Below you'll find band gaps for 7 crystals that contain aluminium. These are calculated values. I used SIESTA with PW91. Before these runs, the structures were relaxed with a different method, PBE. The mean atomic mass isn't a calculated result. It follows from the formula.

\begin{tabular}{lrrr}
\hline
crystal & structure & mean atomic mass (u) & band gap (eV) \\
\hline
LuSc2AlO6 & R3 & 39 & 4.372 \\
CaHfAl2O6 & Imm2 & 37 & 4.147 \\
LuAlO3 & I4/mcm & 50 & 4.004 \\
AlInAsP & Pm & 62 & 0.972 \\
Al2SbP & R3m & 52 & 0.424 \\
Zn3AlPt3Si & Amm2 & 105 & 0.000 \\
TiAl2Co4W & P4/mmm & 65 & 0.000 \\
\hline
\end{tabular}

- If you sort by mean atomic mass, the band gap mostly drops as you go. A higher mean atomic mass tends to mean a smaller band gap.
- Compare LuSc2AlO6 with CaHfAl2O6. LuSc2AlO6 has a higher mean atomic mass (39 u against 37 u). Its band gap, though, is larger: 4.372 eV against 4.147 eV.
- Group the crystals by whether they contain oxygen. The 3 that do have a mean band gap of 4.174 eV. The others come to 0.349 eV.